# Calculated band gap, electron affinity and ionisation energy for films with (001) faces

For 6 films with (001) faces I calculated the band gap, electron affinity and ionisation energy with PBE, using GPAW. The results are in the table below.

```
crystal	crystal structure	film	band gap (eV)	electron affinity (eV)	ionisation energy (eV)
Si(001)	diamond	5.5 Å, H-capped	2.0	3.4	5.40
HfO2(001)	P2_1/c	10.6 Å	4.3	2.9	7.16
Ge(001)	P4_32_12	9.0 Å, H-capped	1.3	3.8	5.14
TiO2(001)	Pnma	4.5 Å	2.1	4.2	6.35
GeO2(001)	P4_12_12	11.0 Å	1.9	6.2	8.08
Sn(001)	diamond	6.6 Å, H-capped	1.0	4.1	5.08
```

Of all entries, HfO2(001) has the largest band gap, at 4.3 eV, and Sn(001) has the smallest, at 1.0 eV. Crystals with a larger band gap mostly have a higher ionisation energy as well, though not in every case.

One exception is TiO2(001): its band gap is larger than that of GeO2(001) (2.1 eV against 1.9 eV), yet its ionisation energy is lower (6.35 eV against 8.08 eV). Of the entries, 3 contain oxygen. Their mean band gap is 2.8 eV, while the other crystals come to 1.4 eV.